We ran r2SCAN calculations in the unnamed code for 14 crystals of space group Cmm2 that contain sulfur. The table shows the resulting lattice parameter b and lattice parameter a. The column with mean atomic mass needs no calculation. The formula fixes it.

| crystal | mean atomic mass (u) | b (Å) | a (Å) |
|---|---|---|---|
| ZnCd3Se2S2 | 78 | 8.352 | 8.2904 |
| Cu3AsSe2S2 | 61 | 7.693 | 7.5795 |
| SrZrAg2S4 | 65 | 9.445 | 9.2353 |
| BeCd3Se2S2 | 71 | 8.198 | 8.0692 |
| FeCu3Se2S2 | 59 | 7.802 | 7.5481 |
| MnCu3Se2S2 | 58 | 7.919 | 7.6215 |
| MgCd3Se2S2 | 73 | 8.431 | 8.4116 |
| NbAu3Se2S2 | 113 | 8.623 | 8.3006 |
| ZnCd3Te2S2 | 90 | 8.715 | 8.5921 |
| TaCu3Se2S2 | 74 | 8.016 | 7.7701 |
| TaAu3Te2S2 | 136 | 8.917 | 8.3816 |
| YScAg2S4 | 60 | 9.128 | 9.0903 |
| NiCu3Se2S2 | 59 | 7.783 | 7.4335 |
| Cu2Ag2SO | 65 | 7.799 | 6.1432 |

Where the lattice parameter b is larger, the lattice parameter a is usually larger too. Not all crystals follow this. Cu2Ag2SO has a larger lattice parameter b than Cu3AsSe2S2, 7.799 Å against 7.693 Å. Its lattice parameter a, 6.1432 Å, is still smaller than the 7.5795 Å of Cu3AsSe2S2.